# Table of calculated formation energy, density and mean nearest-neighbour distance: crystals that contain aluminium

The table lists the formation energy, density and mean nearest-neighbour distance of 16 crystals that contain aluminium, calculated with r2SCAN+rVV10 in the unnamed plane-wave code. The formula alone fixes the mean atomic mass, so this column is not a calculated result. Whether each of these crystals can actually be made lies outside what such calculations show, and some exist only on paper.

\begin{tabular}{lrrrr}
\hline
crystal & mean atomic mass (u) & formation energy (eV/atom) & density (g/cm³) & mean nearest-neighbour distance (Å) \\
\hline
Ta2Al3Co (R-3m) & 83.6 & -0.412 & 9.618 & 2.587 \\
Al3NiPtRu (P4mm) & 72.6 & -0.837 & 9.249 & 2.538 \\
TiTaAl2 (P2/m) & 70.7 & -0.142 & 7.036 & 2.820 \\
Al3NiCu2 (P4/mmm) & 44.5 & -0.372 & 5.957 & 2.508 \\
BaHfAl2O6 (R32) & 46.6 & -3.215 & 7.217 & 1.988 \\
AlRh2Mo (P4/mmm) & 82.2 & -0.648 & 9.927 & 2.597 \\
Nb2Al3Cu (P6\_3/mmc) & 55.1 & -0.480 & 6.095 & 2.618 \\
Al3Rh (P6\_3/mmc) & 46.0 & -0.681 & 5.052 & 2.498 \\
AlP (wurtzite) & 29.0 & -0.727 & 2.352 & 2.366 \\
Al8Co (I4/mmm) & 30.5 & -0.056 & 3.432 & 2.658 \\
Al3Ir2 (P-3m1) & 93.1 & -0.812 & 10.037 & 2.492 \\
Al4Ni3Ag (P4/mmm) & 49.0 & -0.474 & 6.416 & 2.493 \\
YAl3O6 (R3) & 26.6 & -3.432 & 4.630 & 1.900 \\
Ti3Al2Mo (P-3m1) & 48.9 & -0.425 & 5.129 & 2.686 \\
Al3Ni4Ge (Im-3m) & 48.5 & -0.526 & 6.882 & 2.478 \\
BaTa2Al2Pb3O12 (I4mm) & 68.3 & -2.702 & 9.242 & 2.091 \\
\hline
\end{tabular}

Crystals with a higher formation energy mostly have a larger mean nearest-neighbour distance as well. Counter to this tendency, the mean nearest-neighbour distance of Al3Ni4Ge (2.478 Å) is smaller than that of Al3NiPtRu (2.538 Å), even though the formation energy of Al3Ni4Ge is higher (-0.526 eV/atom vs -0.837 eV/atom). Averaged over the 3 crystals that contain oxygen, the formation energy is -3.116 eV/atom, compared with -0.507 eV/atom for the rest.